For 14 crystals that contain oxygen I calculated the minimum direct gaps with rSCAN, using GPAW 26.7.0, and collected the results below. These runs start from structures that PBEsol had already relaxed. The mean atomic mass is simply taken from each formula and isn't part of the calculated results.

| crystal | structure | minimum direct gap (eV) | mean atomic mass (u) |
|---|---|---|---|
| AgAu3O2 | R-3m | 1.4 | 122 |
| NaLu2AgO4 | I-4m2 | 2.9 | 68 |
| Hf3GeO8 | Pmmm | 2.2 | 61 |
| Cu3AgO2 | R-3m | 1.0 | 55 |
| TaNbO5 | I4mm | 1.7 | 51 |
| LuAlO3 | R3c | 6.0 | 50 |
| Ca2HfSnO6 | P4/mmm | 4.0 | 47 |
| MgZnSn2O6 | R3 | 2.7 | 42 |
| ZrO2 | P4_2/nmc | 4.7 | 41 |
| LaYScAlO6 | I-4 | 4.0 | 40 |
| MgZn2O3 | P-3m1 | 2.6 | 34 |
| NaLiNb2O6 | R3 | 3.6 | 31 |
| Al2O3 | C2/m | 5.7 | 20 |
| SiO2 | P3_121 | 6.8 | 20 |

SiO2 has the largest minimum direct gap in the table at 6.8 eV, and Cu3AgO2 the smallest at 1.0 eV. On the whole, mean atomic mass goes down as minimum direct gap goes up: where the minimum direct gap is larger, the mean atomic mass tends to be lower. This does not hold for LuAlO3 and MgZn2O3, though: the minimum direct gap of LuAlO3 is larger (6.0 eV compared with 2.6 eV), yet its mean atomic mass is higher than that of MgZn2O3 (50 u compared with 34 u). A further exception: NaLu2AgO4 has a larger minimum direct gap than TaNbO5 (2.9 eV and 1.7 eV), and still its mean atomic mass of 68 u is higher than the 51 u of TaNbO5. Mean minimum direct gap: 1.8 eV for the 3 crystals that contain silver, 4.0 eV for all others.